Listed here are 14 crystals of space group Cm together with their Poisson's ratio and Debye temperature, each obtained from a PET-OMat-S calculation in UPET.

| crystal | Poisson's ratio | elastic Debye temperature (K) |
|---|---|---|
| Ga4SbAs2P | 0.2353 | 310.6 |
| AlGaIn4As3P3 | 0.2711 | 288.5 |
| Al3Ga2InP6 | 0.2560 | 431.5 |
| AlGaInP3 | 0.2620 | 386.8 |
| Mg5HgTe5S | 0.3397 | 182.7 |
| CoNiPt6Si8 | 0.3268 | 344.9 |
| Li4Al2Ga4GeSn | 0.3145 | 268.9 |
| Ba3SrPb4 | 0.2795 | 129.8 |
| Be6TeSe5 | 0.2080 | 424.1 |
| Hf5PCN3 | 0.2606 | 443.1 |
| InAgSn | 0.4357 | 105.1 |
| Zn2Pb3Se2S3 | 0.3342 | 153.7 |
| InB5P6 | 0.2156 | 672.7 |
| YScN2 | 0.2004 | 692.4 |

At 0.4357, the Poisson's ratio of InAgSn is the highest listed, whereas that of YScN2, at 0.2004, is the lowest. Sorting the table by Debye temperature shows the Poisson's ratio changing in the opposite direction in most cases, if not in all. Compare AlGaInP3 with Ga4SbAs2P. The former has the higher Debye temperature, 386.8 K against 310.6 K, but its Poisson's ratio is higher, 0.2620 against 0.2353.